The degree of spin polarisation near the Fermi level, mean nearest-neighbour distance, net spin moment per atom and density of 12 crystals of space group P2/m were calculated with rev-vdW-DF2, using VASP, and are collected in the table.

```
crystal    degree of spin polarisation (%)  mean nearest-neighbour distance (Å)  net moment per atom (μB)  density (g/cm³)
PtReTe4                                 10                                2.691                      0.10             9.68
VSnSe4                                  28                                2.545                      0.10             5.82
ZrVSe4                                  71                                2.564                      0.18             5.70
VPtTe2Se2                               45                                2.596                      0.24             7.73
VPtTe4                                  48                                2.710                      0.26             8.11
CrAsSe4                                 16                                2.492                      0.30             5.75
TiCrS4                                  69                                2.360                      0.35             3.58
ZrCrSe4                                 61                                2.552                      0.37             5.71
CrPtS4                                  41                                2.369                      0.40             5.94
NbCrSe4                                 13                                2.519                      0.40             6.04
NbCrSe2S2                               17                                2.430                      0.41             5.20
VCrTe4                                  68                                2.691                      0.60             6.73
```

The mean nearest-neighbour distance and the density tend to rise together. ZrVSe4 and CrPtS4 go against this: ZrVSe4 has the larger mean nearest-neighbour distance (2.564 Å against 2.369 Å), yet its density is lower (5.70 g/cm³ against 5.94 g/cm³). The extremes of mean nearest-neighbour distance are VPtTe4 with 2.710 Å and TiCrS4 with 2.360 Å.